The table below covers 9 crystals that contain silver and gives the shear modulus and bulk modulus of each. EAM calculations in LAMMPS 22 Jul 2025 supply every value.

```
crystal       structure  shear modulus (GPa)  bulk modulus (GPa)
Zr4CoAg            I422                14.56              114.98
Al5Ag3           P4/mmm                28.69              101.28
Cu5AgPt2           Cmmm                33.59              131.62
NiAg4              I4/m                36.40              116.00
Al2CuAg2           C2/m                37.19              122.61
AgAu2Pd2Pt         Amm2                40.52              170.73
FeAg             P4/mmm                48.93              134.03
Co3Ni4Ag           P2/m                54.07              147.28
Fe3Ag4Pd3Pt2       P2/m                57.77              172.48
```

- The data show a tendency for the bulk modulus to follow the shear modulus, so crystals with a higher shear modulus mostly show a higher bulk modulus.
- Compare Al5Ag3 with Zr4CoAg: Al5Ag3 has a higher shear modulus (28.69 GPa against 14.56 GPa), and still its bulk modulus is lower (101.28 GPa against 114.98 GPa).
- Zr4CoAg shows the lowest shear modulus (14.56 GPa), while Fe3Ag4Pd3Pt2 shows the highest (57.77 GPa).